### Calculated values of formation energy and density for crystals of space group Cm

Calculations with PET-MAD-S 1.6, performed in UPET, yield the formation energy and density of the 10 crystals of space group Cm listed below.

```json
[
  {"crystal": "Si10SnC", "formation energy (eV/atom)": 0.21, "density (g/cm³)": 3.0},
  {"crystal": "Au4Pb2SbP3", "formation energy (eV/atom)": -0.06, "density (g/cm³)": 10.0},
  {"crystal": "Al2GaSb2As5", "formation energy (eV/atom)": -0.16, "density (g/cm³)": 4.8},
  {"crystal": "VWSi3Ge", "formation energy (eV/atom)": -0.24, "density (g/cm³)": 8.1},
  {"crystal": "Al3GaIn2As6", "formation energy (eV/atom)": -0.48, "density (g/cm³)": 4.7},
  {"crystal": "Al3Ga2InP2N4", "formation energy (eV/atom)": -0.60, "density (g/cm³)": 4.4},
  {"crystal": "Al4Ga2AsP5", "formation energy (eV/atom)": -0.64, "density (g/cm³)": 3.2},
  {"crystal": "Zn3Al3SbAs2Se3", "formation energy (eV/atom)": -0.67, "density (g/cm³)": 4.5},
  {"crystal": "Sc2AlGaN4", "formation energy (eV/atom)": -1.46, "density (g/cm³)": 5.0},
  {"crystal": "YSc3InN5", "formation energy (eV/atom)": -1.70, "density (g/cm³)": 5.5}
]
```

A relation between the density and the formation energy is not apparent from these data. A mean formation energy of -1.25 eV/atom is found for the 3 crystals that contain nitrogen, and one of -0.29 eV/atom for the rest.